The outward shift of the neighbours, maximum shift of a host atom and defect formation energy given here for 7 point defects in crystals that contain nitrogen are results of PET-OMat-S calculations carried out with UPET.

| crystal | crystal structure | defect | mean outward shift of neighbours (Å) | max. shift of a host atom (Å) | defect formation energy (eV) |
|---|---|---|---|---|---|
| CrN | I4/mmm | Cr vacancy, cell of 31 atoms | 0.07 | 0.075 | 0.894 |
| Ge3Sn3N8 | R3 | N vacancy (next to 2 Ge and 1 Sn), cell of 27 atoms | -0.05 | 0.330 | 1.060 |
| AlGaInN3 | P3m1 | N vacancy (next to 3 Ga and 1 In), cell of 23 atoms | -0.02 | 0.188 | 2.190 |
| InN | I4/mmm | In vacancy, −2.4% biaxial strain in the (001) plane, cell of 31 atoms | 0.15 | 0.219 | 2.960 |
| AlGa2N3 | P3m1 | N vacancy (site 4 of 6), cell of 47 atoms | 0.01 | 0.025 | 4.515 |
| Ti3CN2 | C2/m | Ti vacancy (site 3 of 4), cell of 35 atoms | 0.05 | 0.095 | 4.876 |
| GaAl3N4 | P3m1 | Al vacancy (site 1 of 3), cell of 31 atoms | 0.21 | 0.218 | 8.872 |

The largest maximum shift of a host atom in the table is found for the N vacancy in Ge3Sn3N8 (0.330 Å), the smallest for the N vacancy in AlGa2N3 (0.025 Å). No clear relation between the defect formation energy and the maximum shift of a host atom is seen in this table. Only neutral defects are considered, and the pure elements serve as the source and sink of the exchanged atoms.